### Values of band gaps for crystals of space group I4_1md

The table lists the band gaps of 9 crystals of space group I4_1md, calculated with PBEsol in SIESTA 5.4.2. Before the calculations reported here, each structure was relaxed using r2SCAN. Unlike the other columns, the mean atomic mass requires no calculation beyond the formula.

```
crystal	band gap (eV)	mean atomic mass (u)
W2Si3Ge	0.000	87
TaAlSe4	0.000	87
WSnO4	0.000	61
TaAlS4	0.000	56
NbN	0.265	53
TaAlO4	2.469	45
HfSiO4	3.228	45
SiGeO4	2.940	27
VSiO4	0.307	24
```

The table shows a broad inverse relation between mean atomic mass and band gap: a higher mean atomic mass usually accompanies a smaller band gap. Counter to this, HfSiO4 combines a higher mean atomic mass than VSiO4 (45 u against 24 u) with a larger band gap (3.228 eV against 0.307 eV). For the 5 members that contain oxygen, the mean band gap is 1.789 eV. For all other members it is 0.066 eV.